Calculated lattice parameter a and band gap for crystals of space group P3m1 that contain arsenic

We now look at 11 crystals of space group P3m1 that contain arsenic. Their lattice parameter a and band gap, as given below, come from MS2 calculations carried out in GPAW. We should keep in mind that the mean atomic mass comes from the formula alone, not from the calculations.

| crystal | mean atomic mass (u) | a (Å) | band gap (eV) |
|---|---|---|---|
| Ga6SbAs5 | 76.23 | 4.058 | 0.0 |
| GaInAs2 | 83.60 | 4.149 | 0.0 |
| In2SbAs | 106.58 | 4.442 | 0.0 |
| Ga3SbAs2 | 80.13 | 4.124 | 0.0 |
| Al3As2P | 43.63 | 3.969 | 1.7 |
| Al2GaAs3 | 58.08 | 4.021 | 1.6 |
| In3AsP2 | 80.22 | 4.215 | 0.6 |
| Ga3As2P | 65.00 | 3.975 | 1.2 |
| Ga2SbAs | 84.03 | 4.160 | 0.0 |
| Al2InSb2As | 81.20 | 4.341 | 0.7 |
| In3As2P | 87.55 | 4.257 | 0.3 |

For the lattice parameter a, the two extremes are In2SbAs, at 4.442 Å, and Al3As2P, at 3.969 Å. There is a general tendency for the lattice parameter a to be larger in crystals whose mean atomic mass is higher. Not every pair follows this. Although GaInAs2 has a higher mean atomic mass than In3AsP2 (83.60 u against 80.22 u), its lattice parameter a is smaller (4.149 Å against 4.215 Å). Likewise, Ga2SbAs and Al2InSb2As do not follow the tendency. With 84.03 u, the mean atomic mass of Ga2SbAs is higher than the 81.20 u of Al2InSb2As, but its lattice parameter a of 4.160 Å is smaller than the 4.341 Å found for Al2InSb2As. The 5 crystals that contain indium have a mean lattice parameter a of 4.281 Å, while the others have a mean of 4.051 Å.